### Band gap and energy above the bulk across a set of sheets that contain chlorine

This table covers 12 sheets that contain chlorine. For each crystal it gives band gap and energy above the bulk. The values come from PBE+D3(BJ) calculations run in VASP 6.6.1.

```
crystal            form  band gap (eV)  energy above the bulk (J/m²)
ZrVAs2Cl2      2 layers            0.0                         0.464
AgBiAsCl       2 layers            0.0                         1.067
MnZnPCl    single layer            0.0                         0.306
CdHgPCl        2 layers            0.0                         0.261
Hf2PS2Cl       2 layers            0.2                         0.412
LuVAs2Cl2      2 layers            0.4                         0.351
Al2PCl     single layer            0.7                         0.150
BiTeCl         2 layers            1.1                         0.348
ZrNCl          3 layers            1.8                         0.289
TiPbCl6    single layer            2.0                         0.194
MgCd2Cl6       2 layers            3.9                         0.197
AlGaCl6    single layer            4.0                         0.181
```

For AgBiAsCl, the energy above the bulk is 1.067 J/m². No other crystal in the table reaches this value. At the other end, Al2PCl has the lowest energy above the bulk, 0.150 J/m². The data show an inverse tendency. A larger band gap generally comes with a lower energy above the bulk. The tendency does not hold for every pair. For LuVAs2Cl2, the band gap is larger than for CdHgPCl (0.4 eV and 0.0 eV), but the energy above the bulk is higher (0.351 J/m² and 0.261 J/m²). The 3 crystals that contain arsenic have a mean energy above the bulk of 0.627 J/m². The other crystals have a mean energy above the bulk of 0.260 J/m².